# Crystals of space group C2 that contain germanium: Young's modulus, volume per atom, maximum zone-centre phonon frequency without LO shift and density

Listed below are 12 crystals of space group C2 that contain germanium. For each, the Young's modulus, volume per atom, maximum zone-centre phonon frequency without LO shift and density were calculated with MACE-MPA-0, using MACE 0.3.16.

```
crystal       Young's modulus (GPa)  volume per atom (Å³)  max. phonon at Γ, no LO shift (cm⁻¹)  density (g/cm³)
GeC3O8                       152.33                 9.413                               1145.57            3.479
Zr6HfGeO16                   103.60                11.592                                722.24            6.294
Ge2CO6                       100.63                11.737                                953.53            3.981
ZrTiGe4O12                   105.57                14.094                                854.67            4.069
TiTa2Si4Ge2                  324.05                14.848                                363.84            8.293
TiNbSi2Ge2                   275.33                15.300                                351.61            6.190
HfTiSi3Ge                    226.83                15.614                                320.39            6.793
HfTiSi2Ge2                   216.20                15.999                                303.15            7.400
HfNbSi2Ge2                   255.99                16.159                                309.17            8.098
ZrNbSi2Ge2                   252.58                16.342                                327.22            6.529
Cu2GePbSe2S2                  27.58                22.750                                328.94            5.739
Ge7Sn5                        42.61                25.746                                210.75            5.923
```

As a rule, a higher density comes with a higher Young's modulus. The trend is clear but not strict. HfTiSi2Ge2 and TiNbSi2Ge2 form an exception. The density of HfTiSi2Ge2 is 7.400 g/cm³, against 6.190 g/cm³ for TiNbSi2Ge2. The Young's modulus of HfTiSi2Ge2 is 216.20 GPa, which is lower than the 275.33 GPa of TiNbSi2Ge2. The comparison of Ge7Sn5 with GeC3O8 gives another counterexample. For density, the values are 5.923 g/cm³ for Ge7Sn5 and 3.479 g/cm³ for GeC3O8, so the density of Ge7Sn5 is higher. For Young's modulus, the values are 42.61 GPa for Ge7Sn5 and 152.33 GPa for GeC3O8, so the Young's modulus of Ge7Sn5 is lower. Consider the series TiNbSi2Ge2 275.33 GPa, ZrNbSi2Ge2 252.58 GPa, HfNbSi2Ge2 255.99 GPa. One element moves down its group, but the Young's modulus shows no steady trend.

Whether all of these crystals can be produced is not settled by these calculations. Some are known only as computed structures.